### A table of ionisation energy, surface energy and electron affinity for films that contain magnesium

All values in the table are calculated results: the ionisation energy, surface energy and electron affinity of 14 films that contain magnesium, obtained with LDA in VASP.

| crystal | crystal structure | film | ionisation energy (eV) | surface energy (J/m²) | electron affinity (eV) |
|---|---|---|---|---|---|
| MgSiO3(11-20) | R-3 | 4.7 Å | 6.96 | 1.66 | 3.1 |
| Mg2SeS(11-20) | R3m | 10.1 Å | 6.37 | 0.63 | 3.5 |
| Mg2Ge(110) | antifluorite | 11.2 Å | 4.09 | 0.92 | 4.0 |
| Mg3ZnS4(110) | P4/mmm | 7.6 Å | 5.35 | 0.55 | 4.2 |
| MgGeO3(11-20) | R-3 | 9.8 Å | 7.26 | 1.77 | 4.6 |
| MgSnO3(11-20) | R-3 | 5.2 Å | 7.11 | 1.63 | 5.1 |
| Mg3Zn2O5(100) | C2/m | 17.1 Å | 4.31 | 2.89 | 4.2 |
| MgSe(001) | rock salt | 5.4 Å | 5.75 | 0.42 | 3.4 |
| MgZn4S5(11-20) | R3m | 5.7 Å | 6.13 | 0.68 | 3.8 |
| Mg4CdO5(010) | Immm | 6.5 Å | 5.29 | 0.95 | 3.0 |
| MgTe(10-10) | NiAs type | 14.7 Å | 5.84 | 0.57 | 4.6 |
| MgSnN2(11-20) | R3m | 5.1 Å | 5.14 | 1.66 | 5.1 |
| Mg4ZnO5(001) | Immm | 7.4 Å | 4.83 | 2.56 | 3.2 |
| MgZn2CdO4(11-20) | P3m1 | 4.9 Å | 6.10 | 1.20 | 4.5 |

- We looked for a link between the surface energy and the electron affinity, but in this table there is no clear one.
- We split the table into the 7 crystals that contain oxygen and the others. The mean surface energy is 1.81 J/m² for the first group and 0.78 J/m² for the second.
- Mg3Zn2O5(100) comes out with the highest surface energy in the table, 2.89 J/m², while MgSe(001) has the lowest, 0.42 J/m².
- Although MgSiO3(11-20) and MgSnO3(11-20) are very close in surface energy, at 1.66 J/m² and 1.63 J/m², their electron affinities of 3.1 eV and 5.1 eV are far apart.